Density of states near the Fermi level and net spin moment per atom of crystals that contain phosphorus

The density of states near the Fermi level and net spin moment per atom of 10 crystals that contain phosphorus were calculated with PBE, using GPAW 26.7.0, and are given in the table. Geometries come from an earlier relaxation with PBEsol. Mean atomic mass is taken from the formula alone.

| crystal | DOS within 0.2 eV of the Fermi level (states/eV per atom) | mean atomic mass (u) | net moment per atom (μB) |
|---|---|---|---|
| MnPtP (half-Heusler) | 0.33 | 94 | 1.33 |
| CsMn2P2 (I4/mmm) | 0.65 | 61 | 0.70 |
| Ni2PCl (P3m1) | 0.93 | 46 | 0.13 |
| MnNiP (P-62m) | 0.60 | 48 | 0.74 |
| Mn2PI (P3m1) | 0.83 | 67 | 1.91 |
| LaCoP3 (C2/m) | 0.57 | 58 | 0.11 |
| MnP4 (I4/mmm) | 0.49 | 36 | 0.31 |
| MnCrAsP (P3m1) | 0.77 | 53 | 0.95 |
| MnCrBiP (P3m1) | 0.69 | 87 | 1.20 |
| MnCoP (P-62m) | 0.59 | 48 | 0.96 |

Between density of states near the Fermi level and net spin moment per atom the table shows no evident link. Of all entries, Ni2PCl has the highest density of states near the Fermi level, 0.93 states/eV per atom, and MnPtP the lowest density of states near the Fermi level, 0.33 states/eV per atom.